# Ionisation energy and band gap for films that contain carbon, as calculated

For 8 films that contain carbon, the table gives the ionisation energy and band gap. These are calculated values, obtained with PBE+D3(BJ) in GPAW 26.7.0. Before these calculations, the structures were relaxed with a different method, PBEsol.

\begin{tabular}{lrrrr}
\hline
crystal & crystal structure & film & ionisation energy (eV) & band gap (eV) \\
\hline
SnC(11-20) & wurtzite & 7.1 Å, H-capped & 4.711 & 2.754 \\
SiCO4(110) & C222\_1 & 4.4 Å & 8.246 & 6.592 \\
Si2Ge3C(11-20) & P3m1 & 3.7 Å & 4.695 & 0.453 \\
Al2TeC(11-20) & R3m & 9.1 Å & 4.401 & 0.462 \\
Se2C5O8(0001) & – & 8 Å, Se at the surface & 4.680 & 1.508 \\
CO2(0001) & – & 8 Å, O at the surface & 8.759 & 5.345 \\
C5S2O8(0001) & – & 8 Å, S at the surface & 5.795 & 2.525 \\
SnGeSiC(11-20) & P3m1 & 7.4 Å & 4.497 & 0.308 \\
\hline
\end{tabular}

If we compare two crystals, the one with the larger band gap will in most cases also have the higher ionisation energy. One exception: SnC(11-20) has a larger band gap than C5S2O8(0001) (2.754 eV against 2.525 eV), while its ionisation energy is lower (4.711 eV against 5.795 eV). The 4 crystals that contain oxygen have a mean band gap of 3.992 eV, the others one of 0.994 eV. The band gap is largest for SiCO4(110), at 6.592 eV, and smallest for SnGeSiC(11-20), at 0.308 eV.